**Results for single layers: electron affinity, band gap and ionisation energy**

We calculated the electron affinity, band gap and ionisation energy of 13 single layers with HSE06 in VASP and give the results in the table. Structural relaxation was done first, with LDA, and the calculations here were run on the resulting structures.

<table>
<tr><th>crystal</th><th>electron affinity (eV)</th><th>band gap (eV)</th><th>ionisation energy (eV)</th></tr>
<tr><td>TaVGeS6</td><td>5.329</td><td>0.423</td><td>5.8</td></tr>
<tr><td>ZrPtSe4</td><td>4.587</td><td>0.630</td><td>5.2</td></tr>
<tr><td>ZrSe2</td><td>4.941</td><td>1.007</td><td>5.9</td></tr>
<tr><td>Hf3Se5S</td><td>4.799</td><td>1.177</td><td>6.0</td></tr>
<tr><td>Bi3SbTe6</td><td>4.190</td><td>1.325</td><td>5.5</td></tr>
<tr><td>SnS</td><td>3.494</td><td>1.500</td><td>5.0</td></tr>
<tr><td>Hf4SeS7</td><td>4.926</td><td>1.759</td><td>6.7</td></tr>
<tr><td>ZrS2</td><td>5.003</td><td>1.886</td><td>6.9</td></tr>
<tr><td>WMoS4</td><td>3.771</td><td>2.438</td><td>6.2</td></tr>
<tr><td>PbIBr</td><td>3.661</td><td>3.209</td><td>6.9</td></tr>
<tr><td>SnO</td><td>2.723</td><td>3.229</td><td>6.0</td></tr>
<tr><td>PbI2</td><td>3.403</td><td>3.280</td><td>6.7</td></tr>
<tr><td>ZrO2</td><td>2.558</td><td>6.369</td><td>8.9</td></tr>
</table>

In most cases a crystal whose electron affinity is larger than another's has a band gap that is smaller. This does not hold for ZrS2 against ZrPtSe4. With 5.003 eV its electron affinity is larger than the 4.587 eV of ZrPtSe4, but its band gap is larger: 1.886 eV compared with 0.630 eV. The tendency also breaks for Hf4SeS7 and Bi3SbTe6. The electron affinity is larger for Hf4SeS7 (4.926 eV) than for Bi3SbTe6 (4.190 eV), yet the band gap is larger for Hf4SeS7 (1.759 eV) than for Bi3SbTe6 (1.325 eV). Split by whether they contain selenium, the crystals give mean electron affinities of 4.813 eV (the 4 that do) and 3.792 eV (the rest). The largest electron affinity in the set belongs to TaVGeS6 at 5.329 eV, the smallest to ZrO2 at 2.558 eV.